Below, the Fermi velocity and net spin moment per atom are listed for 9 crystals that contain tellurium. These values were obtained from calculations with PBEsol in GPAW 26.7.0.

\begin{tabular}{lrr}
\hline
crystal & mean Fermi velocity (×10⁵ m/s) & net moment per atom (μB) \\
\hline
CeTe (zinc blende) & 0.4 & 0.92 \\
MnZnTe2 (P-6m2) & 2.7 & 1.22 \\
Mn2TeS (P3m1) & 1.6 & 2.39 \\
CrNiTe2 (P-3m1) & 3.9 & 0.65 \\
FeTe (rock salt) & 2.3 & 1.29 \\
LiTiTe2 (P-3m1) & 3.2 & 0.10 \\
MnHgTe2 (R3m) & 2.7 & 1.23 \\
CrCdTeS (P3m1) & 3.5 & 0.87 \\
Mn2TeO (P-4m2) & 3.1 & 0.00 \\
\hline
\end{tabular}

The net spin moment per atom is largest for Mn2TeS (2.39 μB) and smallest for Mn2TeO (0.00 μB). A tendency can be seen for the net spin moment per atom to be smaller where the Fermi velocity is higher. An exception is seen with CrNiTe2 and Mn2TeO: CrNiTe2 has the higher Fermi velocity (3.9 ×10⁵ m/s against 3.1 ×10⁵ m/s), yet its net spin moment per atom (0.65 μB) is larger than that of Mn2TeO (0.00 μB). Another case of this kind is given by FeTe and CeTe. The Fermi velocity of FeTe is higher, at 2.3 ×10⁵ m/s against 0.4 ×10⁵ m/s, but the net spin moment per atom of FeTe is larger, with 1.29 μB compared with 0.92 μB for CeTe.